# Crystals that contain silicon: calculated volume per atom and band gap

Listed below are 10 crystals that contain silicon together with their volume per atom and band gap. These values were obtained from PBE+D3 calculations in GPAW 26.7.0. The mean atomic mass is included for reference. It is determined by the formula, not by the calculations.

| crystal | mean atomic mass (u) | volume per atom (Å³) | band gap (eV) |
|---|---|---|---|
| SiO2 (C2/c) | 20.0 | 14.3 | 5.7 |
| SiC (P6_3mc) | 20.0 | 10.5 | 2.0 |
| Mg2Si (antifluorite) | 25.6 | 20.7 | 0.2 |
| Si3P4 (P6_3/m) | 29.7 | 21.6 | 0.0 |
| ZnSiN2 (P3m1) | 30.4 | 10.6 | 0.7 |
| SiS2 (P6_3/mmc) | 30.7 | 18.2 | 0.0 |
| SiSnC2 (P-4m2) | 42.7 | 13.0 | 1.1 |
| SiPbC2 (P-4m2) | 64.8 | 13.9 | 1.1 |
| BaSi (Cmcm) | 82.7 | 30.7 | 0.0 |
| SiGeSn2 (P-4m2) | 84.5 | 28.5 | 0.0 |

The data indicate that band gap and volume per atom tend to move in opposite directions. A larger band gap is mostly accompanied by a smaller volume per atom. One exception is SiO2, compared with ZnSiN2. Although the band gap of SiO2 is larger (5.7 eV against 0.7 eV), its volume per atom (14.3 Å³) is larger than that of ZnSiN2 (10.6 Å³).